## Minimum direct gap, density and formation energy of crystals of space group R32 that contain oxygen

The table lists minimum direct gap, density and formation energy for 7 crystals of space group R32 that contain oxygen. All values were calculated with PBEsol in VASP.

| crystal | minimum direct gap (eV) | density (g/cm³) | formation energy (eV/atom) |
|---|---|---|---|
| NaLiBi2O6 | 0.601 | 7.08 | -1.2096 |
| AlBiO3 | 1.189 | 7.76 | -1.9815 |
| SrTiAl2O6 | 1.961 | 4.72 | -2.9281 |
| HfCdO3 | 2.591 | 8.65 | -2.5715 |
| SrSc2ZrO6 | 3.117 | 4.83 | -3.3317 |
| Sc2PbB2O7 | 4.282 | 3.58 | -2.6547 |
| SrAl2B2O7 | 4.697 | 2.72 | -2.9085 |

In most cases, the minimum direct gap is smaller when the density is higher. This is a tendency, not a law. HfCdO3 goes against this. Its density is higher than that of NaLiBi2O6, 8.65 g/cm³ against 7.08 g/cm³. Yet its minimum direct gap is larger: 2.591 eV against 0.601 eV. Of all the crystals here, SrAl2B2O7 has the largest minimum direct gap. Its value is 4.697 eV. The smallest minimum direct gap is that of NaLiBi2O6, 0.601 eV.